Films that contain tin, surface energy, work function and mean nearest-neighbour distance

The table holds 7 films that contain tin with their surface energy, work function and mean nearest-neighbour distance, all calculated with r2SCAN using the unnamed plane-wave code.

```
crystal           crystal structure    film  surface energy (J/m²)  work function (eV)  mean nearest-neighbour distance (Å)
Ti2NiSn(100)                   Ama2   6.8 Å                    1.3                4.19                                 2.57
Cu3Sn(0001)                P6_3/mmc   6.4 Å                    1.1                4.62                                 2.62
CuAuPdSn2(11-20)               P3m1   6.7 Å                    0.7                4.49                                 2.64
PtSn4(001)                     Ccce  12.8 Å                    0.6                4.36                                 2.70
InSn(110)                    P4/mmm   7.0 Å                    0.4                4.10                                 3.11
Sr2SnBiP2(110)                 P4mm  12.6 Å                    0.4                3.74                                 2.69
Sn2SeS(11-20)                  R-3m  10.5 Å                    0.4                4.22                                 2.78
```

Of all rows, InSn(110) shows the largest mean nearest-neighbour distance, at 3.11 Å. The smallest mean nearest-neighbour distance belongs to Ti2NiSn(100), at 2.57 Å. On the whole the surface energy falls as the mean nearest-neighbour distance rises, with some exceptions. I note PtSn4(001) as an exception. Against Sr2SnBiP2(110), it has the larger mean nearest-neighbour distance (2.70 Å against 2.69 Å), while its surface energy is higher (0.6 J/m² against 0.4 J/m²). Cu3Sn(0001) and CuAuPdSn2(11-20) have nearly the same mean nearest-neighbour distance (2.62 Å and 2.64 Å), but clearly different surface energies (1.1 J/m² and 0.7 J/m²).